**Elastic constant C12 and shear modulus of crystals of space group P-3m1**

Listed below are 13 crystals of space group P-3m1 with their elastic constant C12 and shear modulus, as calculated with MACE-MPA-0 in MACE.

```
crystal     C12 (GPa)  shear modulus (GPa)
YAl2InO6       121.43                 83.4
HfTa2SiC2      138.65                 73.5
ZrTi2Pb3O9      88.99                 63.6
CeY2H9          56.25                 53.0
TiAl3Co2        75.08                 46.0
In3Rh2          68.37                 44.3
GdScO3         149.03                 31.8
Sr2CaSe3        24.07                 29.4
Mg3Te2Se        29.23                 27.5
SrCd2As2        36.39                 25.4
BaMg2Bi2        21.93                 19.9
CoNiTe4         48.25                 19.8
SrCd2Sb2        32.14                 14.6
```

The crystals with the higher shear modulus generally also had the higher elastic constant C12. Compared with CoNiTe4, Sr2CaSe3 had a higher shear modulus, 29.4 GPa against 19.8 GPa, but a lower elastic constant C12, 24.07 GPa against 48.25 GPa, contrary to the tendency. ZrTi2Pb3O9 and GdScO3 likewise did not follow the tendency: with 63.6 GPa against 31.8 GPa, ZrTi2Pb3O9 had the higher shear modulus, while its elastic constant C12 was lower, at 88.99 GPa against 149.03 GPa for GdScO3. Divided into the 3 crystals that contain oxygen and the remaining ones, the table gave mean values of shear modulus of 59.6 GPa and 35.3 GPa. YAl2InO6 showed the highest shear modulus in the table (83.4 GPa), while the lowest shear modulus, 14.6 GPa, was found for SrCd2Sb2.